The table lists minimum direct gaps for 7 crystals of space group Pnma, calculated with PW91 in FLEUR. The crystal structures were relaxed beforehand with PBEsol. Unlike the other values, the mean atomic mass is not computed. It is derived from the formula.

```
crystal   minimum direct gap (eV)  mean atomic mass (u)
BaF2                          7.2                  58.4
MgSiO3                        6.0                  20.1
BaCl2                         5.0                  69.4
PbF2                          4.6                  81.7
CdBiS2Cl                      2.0                  84.2
SnS                           0.9                  75.4
K2Te3                         0.8                  92.2
```

Crystals with a higher mean atomic mass mostly have a smaller minimum direct gap. The tendency does not hold for BaF2 and MgSiO3. Although the mean atomic mass of BaF2 (58.4 u) is higher than that of MgSiO3 (20.1 u), its minimum direct gap (7.2 eV) is larger than that of MgSiO3 (6.0 eV).